Below are the mean nearest-neighbour distance, band gap and density of 17 crystals that contain gallium. These were computed, not measured. We used LDA as run in SIESTA. The mean atomic mass was not a result of the calculations. It followed from the formula.

| crystal | structure | mean nearest-neighbour distance (Å) | band gap (eV) | density (g/cm³) | mean atomic mass (u) |
|---|---|---|---|---|---|
| MgGa2O4 | spinel | 1.97 | 3.38 | 5.3 | 32.5 |
| BeGa2O4 | P2_1/m | 1.72 | 2.83 | 4.6 | 30.4 |
| ScGa3N4 | P-6m2 | 1.98 | 1.21 | 5.7 | 38.8 |
| Sc2GaN3 | Cmc2_1 | 2.00 | 0.88 | 4.6 | 33.6 |
| Al2GaIn5N8 | Pm | 1.97 | 0.78 | 6.3 | 50.6 |
| GaInSeS | P-6m2 | 2.47 | 0.65 | 5.1 | 73.9 |
| GaInN2 | R3m | 1.98 | 0.40 | 6.7 | 53.1 |
| GaTlTeSe | Fmmm | 2.71 | 0.19 | 7.4 | 120.2 |
| Ga2SbP | P-4m2 | 2.45 | 0.17 | 5.1 | 73.0 |
| Ga4BiSbAsP | Cm | 2.46 | 0.00 | 5.9 | 89.4 |
| AlGa2InSbAs3 | Cm | 2.49 | 0.00 | 5.2 | 78.5 |
| GaIn2As3 | P3m1 | 2.53 | 0.00 | 5.6 | 87.4 |
| ZnGa2 | fluorite | 2.57 | 0.00 | 6.5 | 68.3 |
| Ga7P5N2 | R3m | 2.18 | 0.00 | 4.6 | 47.9 |
| AlGa5As2N4 | Cm | 2.02 | 0.00 | 5.7 | 48.5 |
| Al2Ga3InP3N3 | P31m | 2.07 | 0.00 | 4.6 | 42.7 |
| Ga2AsN | Cm | 2.08 | 0.00 | 5.9 | 57.1 |

The mean nearest-neighbour distance was largest for GaTlTeSe (2.71 Å) and smallest for BeGa2O4 (1.72 Å). Mean nearest-neighbour distance and mean atomic mass tended to rise together. A larger mean nearest-neighbour distance usually came with a higher mean atomic mass. An exception appeared with ZnGa2. Its mean nearest-neighbour distance of 2.57 Å exceeded the 2.46 Å of Ga4BiSbAsP. Its mean atomic mass of 68.3 u was nonetheless lower than that of Ga4BiSbAsP, which was 89.4 u. Another case went against the trend. We compared Sc2GaN3 with Al2GaIn5N8. The mean nearest-neighbour distance was larger for Sc2GaN3 (2.00 Å against 1.97 Å). The mean atomic mass of Sc2GaN3 was lower than that of Al2GaIn5N8, though (33.6 u against 50.6 u).

With LDA, volumes tend to be a little too small. So densities tend to be a little too high.